# Data on Debye temperature, Poisson's ratio and Young's modulus for crystals of three elements

The table below holds the Debye temperature, Poisson's ratio and Young's modulus of 14 crystals of three elements, obtained from PBE calculations performed in the unnamed plane-wave code.

```
crystal                    elastic Debye temperature (K)  Poisson's ratio  Young's modulus (GPa)
Ti2MnB6 (R-3m)                                    1057.0           0.1572                 473.65
InPS4 (I-4)                                        214.7           0.2277                  26.59
WMo2O9 (Cmmm)                                      630.1           0.2376                 261.68
Al5GaAs6 (P31m)                                    366.8           0.2545                  97.50
BaHfS3 (cubic perovskite)                          314.2           0.2643                 106.33
GaIn2P3 (Cm)                                       322.9           0.2647                  89.90
ZrHf3O8 (P1)                                       492.4           0.2751                 260.59
Sr3Mg3N4 (P2/m)                                    380.7           0.2936                  83.32
AlIn3N4 (Pm)                                       441.0           0.2968                 165.94
TiWO4 (Cmmm)                                       575.2           0.2971                 284.54
NiRuSi2 (P2_1)                                     520.5           0.3034                 247.69
Sc3InO6 (R3)                                       573.1           0.3081                 193.20
ZnHg2S3 (Imm2)                                     204.7           0.3389                  53.94
Cu3Au5Sn8 (C2/m)                                   188.7           0.3499                  67.46
```

With 473.65 GPa, Ti2MnB6 shows the highest Young's modulus. InPS4 shows the lowest, with 26.59 GPa. A higher Young's modulus mostly goes with a higher Debye temperature. Compared with Sr3Mg3N4, BaHfS3 has a higher Young's modulus, 106.33 GPa against 83.32 GPa, and nevertheless a lower Debye temperature, 314.2 K against 380.7 K. The 3 crystals that contain sulfur have a mean Young's modulus of 62.29 GPa, the others one of 202.32 GPa.